### Calculated basal-plane product of resistivity and mean free path and c-axis Drude plasma energy of elemental crystals

For 9 elemental crystals, the basal-plane product of resistivity and mean free path and c-axis Drude plasma energy were computed with LDA using SIESTA, and the results are given in the table.

\begin{tabular}{lrrr}
\hline
crystal & structure & basal-plane product of resistivity and mean free path (×10⁻¹⁶ Ω m²) & c-axis Drude plasma energy (eV) \\
\hline
Al & I4\_1/amd & 5.1 & 13.3 \\
Si & I4\_1/amd & 6.1 & 10.9 \\
In & I4/mmm & 6.5 & 10.6 \\
Ag & hcp & 7.7 & 9.3 \\
Bi & hcp & 7.3 & 9.1 \\
Tl & hcp & 12.2 & 8.9 \\
Sn & I4\_1/amd & 7.8 & 8.6 \\
Ti & hcp & 11.9 & 4.1 \\
Sb & R-3m & 60.7 & 2.0 \\
\hline
\end{tabular}

There is a general tendency for the basal-plane product of resistivity and mean free path to be smaller when the c-axis Drude plasma energy is higher. Compared with Bi, Ag has a higher c-axis Drude plasma energy (9.3 eV versus 9.1 eV) but a larger basal-plane product of resistivity and mean free path (7.7 ×10⁻¹⁶ Ω m² versus 7.3 ×10⁻¹⁶ Ω m²), contrary to the general pattern. Values of the basal-plane product of resistivity and mean free path extend from 60.7 ×10⁻¹⁶ Ω m² in the case of Sb to 5.1 ×10⁻¹⁶ Ω m² in the case of Al.